The data set contains 16 point defects in crystals that contain oxygen. For each, the maximum atomic spin moment and gap between filled and empty levels were calculated with r2SCAN-L, using VASP 6.6.1. The geometries used here were obtained from an earlier relaxation with r2SCAN.

```
crystal    crystal structure                        defect  max. spin moment of an atom (μB)  gap between filled and empty levels (eV)
SiO2                  rutile    Au-doped, cell of 48 atoms                               0.5                                      0.77
Sr2Ti3O8                C2/m    In-doped, cell of 26 atoms                               0.4                                      0.65
Ta2O5                   Pmmn                          5% C                               0.0                                      0.56
La2MgGeO6                R-3    Bi-doped, cell of 70 atoms                               0.3                                      0.49
Sc2Si2O7                C2/m                      16.7% Pb                               0.3                                      0.41
LiNbO3                   R3c    Zn-doped, cell of 40 atoms                               0.7                                      0.34
Ba2TaBiO6                R-3     W-doped, cell of 40 atoms                               0.7                                      0.21
YVO4                I4_1/amd    Ru-doped, cell of 36 atoms                               0.6                                      0.19
BiVO4                 I4_1/a    Zr-doped, cell of 24 atoms                               0.8                                      0.10
Ba2NbGaO6             P4/mmm  Nb vacancy, cell of 39 atoms                               0.5                                      0.00
MoO2                fluorite     F-doped, cell of 48 atoms                               1.8                                      0.00
Ge2N2O                Cmc2_1    In-doped, cell of 40 atoms                               0.2                                      0.00
TiO2                    Pnma    As-doped, cell of 24 atoms                               0.3                                      0.00
In2O3                   R-3c    Pd-doped, cell of 30 atoms                               0.6                                      0.00
CaGe2O5                 Pbam    In-doped, cell of 32 atoms                               0.2                                      0.00
InGaZnO4                 R3m    Fe-doped, cell of 49 atoms                               2.6                                      0.00
```

No systematic connection between the maximum atomic spin moment and the gap between filled and empty levels is apparent in these data.